We report the Fermi velocity and density of states at the Fermi level of 7 crystals that contain molybdenum. All values were computed with PBE in FLEUR. All structures had been relaxed with PBEsol before these calculations.

| crystal | structure | mean Fermi velocity (×10⁵ m/s) | DOS at the Fermi level (states/eV per atom) |
|---|---|---|---|
| MoO3 | ReO3 type | 1.899 | 0.15 |
| MoS3 | ReO3 type | 5.436 | 0.71 |
| MoP | WC type | 6.292 | 0.38 |
| FeMoBiP | P3m1 | 2.305 | 0.95 |
| MoSn2 | I4/mmm | 3.210 | 0.15 |
| MoSe3 | ReO3 type | 5.695 | 0.81 |
| CuIrMo2 | Pmm2 | 3.978 | 0.70 |

Along the series MoO3 0.15 states/eV per atom, MoS3 0.71 states/eV per atom, MoSe3 0.81 states/eV per atom, one element moves down its group. The density of states at the Fermi level rises at each step. We find no clear trend between the Fermi velocity and the density of states at the Fermi level.